### Crystals that contain silicon: elastic constant C11, band gap and shear modulus

The table below lists the elastic constant C11, band gap and shear modulus of 8 crystals that contain silicon, all calculated with LDA in the unnamed code.

```
crystal    structure  C11 (GPa)  band gap (eV)  shear modulus (GPa)
MoSiC2        P6_3mc        390            0.0                  106
TiSiC2          P3m1        356            1.0                   78
RuSi           P2_13        335            0.2                  111
MgSiO3           R-3        462            6.4                  134
Si11Ge            R3        188            0.3                   62
TiSi5N8          I-4        322            2.7                  100
TiCoNiSi6       I4mm        237            0.0                   82
SiO2        P4_12_12         47            5.6                   38
```

The elastic constant C11 is highest for MgSiO3 (462 GPa) and lowest for SiO2 (47 GPa). As a rough guide, the crystals whose shear modulus is higher are mostly also the ones whose elastic constant C11 is higher. Compare TiSi5N8 with TiSiC2: the shear modulus is 100 GPa for TiSi5N8 and 78 GPa for TiSiC2, so TiSi5N8 has the higher shear modulus. Even so, its elastic constant C11 of 322 GPa is lower than the 356 GPa of TiSiC2. As a rule, band gaps from LDA come out smaller than those from measurements.